Tabulated mean nearest-neighbour distance, density of states near the Fermi level and Fermi velocity for crystals that contain molybdenum

The mean nearest-neighbour distance, density of states near the Fermi level and Fermi velocity of 12 crystals that contain molybdenum were calculated with AM05 by means of SIESTA. The values are reported in the table below. The mean atomic mass is included for comparison. It is obtained from the formula rather than from the calculations.

```
crystal  structure  mean nearest-neighbour distance (Å)  mean atomic mass (u)  DOS within 0.2 eV of the Fermi level (states/eV per atom)  mean Fermi velocity (×10⁵ m/s)
MoGe2       I4/mmm                                2.680                    80                                                       0.25                            4.06
TaMoN2       P-3m1                                2.186                    76                                                       0.38                            6.26
TaMo2         Fmmm                                2.703                   124                                                       0.51                            7.65
WMo2          Fmmm                                2.716                   125                                                       0.53                            7.82
WMo2     CdI2 type                                2.717                   125                                                       0.55                            7.65
CrMoN2       P-3m1                                2.053                    44                                                       0.64                            4.60
Ti2AlMo    Heusler                                2.725                    55                                                       0.70                            3.21
AlMoN2        P3m1                                1.907                    38                                                       0.73                            2.39
TaRuWMo      F-43m                                2.715                   140                                                       0.76                            4.02
Ti2RuMo    Heusler                                2.672                    73                                                       0.94                            4.85
Al2Mo       I4/mmm                                2.674                    50                                                       0.95                            3.04
Ta3Mo       P4/mmm                                2.804                   160                                                       1.08                            5.57
```

Crystals with a larger mean nearest-neighbour distance tend to have a higher mean atomic mass as well. An exception is provided by Ti2AlMo and TaMo2. The mean nearest-neighbour distance is larger for Ti2AlMo, at 2.725 Å compared with 2.703 Å, yet the mean atomic mass of Ti2AlMo is lower, at 55 u compared with 124 u.

At one end of the range lies Ta3Mo, with a mean nearest-neighbour distance of 2.804 Å, and at the other end lies AlMoN2, with a mean nearest-neighbour distance of 1.907 Å. Although WMo2 (CdI2 type) and Ti2AlMo hardly differ in the mean nearest-neighbour distance, at 2.717 Å and 2.725 Å, a clear difference is seen in the mean atomic mass, at 125 u and 55 u.